Crystals that contain oxygen compared by minimum direct gaps

For 14 crystals that contain oxygen, the table gives minimum direct gaps. Everything in it was computed with PBE in PySCF. The crystal structures were relaxed beforehand with a different method, PBEsol. Mean atomic mass is just worked out from the formula, so it isn't a computed result like the other columns.

```json
[
  {"crystal": "PbAsO3 (Fm-3m)", "minimum direct gap (eV)": 1.1, "mean atomic mass (u)": 66.02},
  {"crystal": "KAgH2O2 (Pm)", "minimum direct gap (eV)": 1.2, "mean atomic mass (u)": 30.16},
  {"crystal": "GeSnO4 (Pnc2)", "minimum direct gap (eV)": 1.3, "mean atomic mass (u)": 42.56},
  {"crystal": "SrCaSn2O6 (Fm-3m)", "minimum direct gap (eV)": 1.3, "mean atomic mass (u)": 46.11},
  {"crystal": "ZrSnO3 (cubic perovskite)", "minimum direct gap (eV)": 1.7, "mean atomic mass (u)": 51.59},
  {"crystal": "TiSi3O8 (C2/m)", "minimum direct gap (eV)": 1.7, "mean atomic mass (u)": 21.68},
  {"crystal": "Ba2ZrTiO6 (P4/mmm)", "minimum direct gap (eV)": 2.0, "mean atomic mass (u)": 50.97},
  {"crystal": "Lu2O3 (P6/mmm)", "minimum direct gap (eV)": 2.1, "mean atomic mass (u)": 79.59},
  {"crystal": "ZrTiPb2O6 (Amm2)", "minimum direct gap (eV)": 2.2, "mean atomic mass (u)": 64.95},
  {"crystal": "Ca2ZrPbO6 (Fm-3m)", "minimum direct gap (eV)": 2.9, "mean atomic mass (u)": 47.46},
  {"crystal": "Ca2ZrSnO6 (Fm-3m)", "minimum direct gap (eV)": 3.8, "mean atomic mass (u)": 38.61},
  {"crystal": "LaClO (P4/nmm)", "minimum direct gap (eV)": 4.5, "mean atomic mass (u)": 63.45},
  {"crystal": "LaYO3 (P3m1)", "minimum direct gap (eV)": 4.5, "mean atomic mass (u)": 55.16},
  {"crystal": "YClO (P4/nmm)", "minimum direct gap (eV)": 5.3, "mean atomic mass (u)": 46.79}
]
```

There's no clear trend linking the mean atomic mass to the minimum direct gap among these crystals. At the top end for minimum direct gap is YClO with 5.3 eV. At the bottom is PbAsO3 with 1.1 eV.